**Shear modulus, maximum zone-centre phonon frequency without LO shift and elastic constant C12 of crystals of space group P-3m1 that contain sulfur**

The shear modulus, maximum zone-centre phonon frequency without LO shift and elastic constant C12 shown for these 7 crystals of space group P-3m1 that contain sulfur come from PBE+D3(BJ) calculations run in the unnamed code.

| crystal | shear modulus (GPa) | max. phonon at Γ, no LO shift (cm⁻¹) | C12 (GPa) |
|---|---|---|---|
| HfSnS4 | 25 | 353.4 | 29.7 |
| TiSnS4 | 26 | 371.1 | 32.0 |
| LiTi3S6 | 40 | 433.4 | 32.6 |
| SnSeS | 21 | 320.7 | 31.0 |
| Ti2SnS6 | 28 | 382.2 | 31.5 |
| ZrSnS4 | 25 | 352.1 | 30.2 |
| VSnS4 | 25 | 377.6 | 37.4 |

The shear modulus and the maximum zone-centre phonon frequency without LO shift mostly rise together across the table. TiSnS4 runs against this: its shear modulus is higher than that of VSnS4 (26 GPa against 25 GPa), yet its maximum zone-centre phonon frequency without LO shift is lower (371.1 cm⁻¹ against 377.6 cm⁻¹). A mean maximum zone-centre phonon frequency without LO shift of 395.6 cm⁻¹ holds for the 3 crystals that contain titanium, and one of 350.9 cm⁻¹ for the others. Going down the group in TiSnS4 371.1 cm⁻¹, ZrSnS4 352.1 cm⁻¹, HfSnS4 353.4 cm⁻¹, the maximum zone-centre phonon frequency without LO shift does not change in one direction.